Calculated surface energy, electron affinity, minimum direct gap and mean nearest-neighbour distance of films that contain indium

Using the unnamed code with r2SCAN, we calculated the surface energy, electron affinity, minimum direct gap and mean nearest-neighbour distance of 18 films that contain indium. The results are tabulated here.

```
crystal	crystal structure	film	surface energy (J/m²)	electron affinity (eV)	minimum direct gap (eV)	mean nearest-neighbour distance (Å)
In2PN(11-20)	P3m1	7.8 Å	0.49	4.5	0.9	2.207
Ga2In3As5(11-20)	R3m	6.3 Å	0.61	4.5	1.0	2.517
In2AsP(110)	I-42d	17.2 Å	0.65	4.2	1.0	2.567
GaInSbAs(11-20)	R3m	8.5 Å	0.37	3.9	1.1	2.569
GaInAg2Se4(100)	I-4	6.0 Å	0.59	4.8	1.1	2.431
YSc2InN4(100)	I-4m2	9.3 Å	1.07	2.5	1.3	2.222
Ga2InB2Sb5(11-20)	R3m	4.1 Å	0.33	3.9	1.4	2.385
Ga2InP3(10-10)	P6_3mc	6.8 Å	0.66	3.8	1.5	2.354
Mg2InCuS4(100)	I-42m	5.6 Å	1.13	3.7	1.5	2.387
AlGa4InN6(010)	Cm	4.9 Å	1.94	4.3	1.6	1.874
Sc2InN3(010)	Immm	6.9 Å	1.18	2.6	1.8	2.230
GaIn2P3(11-20)	P3m1	8.1 Å	0.70	3.9	1.8	2.432
In3AsP2(100)	Imm2	4.2 Å	0.54	3.5	2.1	2.510
AlInO3(11-20)	R3c	5.2 Å	1.40	4.4	2.2	1.906
GaInAsP(010)	Cm	4.1 Å	0.49	3.6	2.2	2.370
MgAlInO4(11-20)	R3m	5.0 Å	1.45	3.6	2.2	1.895
ZnAlInO4(11-20)	R3m	8.2 Å	1.30	4.0	2.3	1.902
Li2ScInO4(100)	I-4m2	10.6 Å	0.96	2.3	3.5	2.106
```

Where the mean nearest-neighbour distance is larger, the surface energy is usually lower. Compared with In2PN(11-20), GaIn2P3(11-20) has a larger mean nearest-neighbour distance (2.432 Å versus 2.207 Å) and yet a higher surface energy (0.70 J/m² versus 0.49 J/m²). An additional deviation involves In2AsP(110) and Ga2InB2Sb5(11-20). Despite a larger mean nearest-neighbour distance of 2.567 Å against 2.385 Å for Ga2InB2Sb5(11-20), In2AsP(110) has a surface energy of 0.65 J/m², which is higher than the value of 0.33 J/m² for Ga2InB2Sb5(11-20). Across the set, mean nearest-neighbour distance spans 1.874 Å (AlGa4InN6(010)) to 2.569 Å (GaInSbAs(11-20)).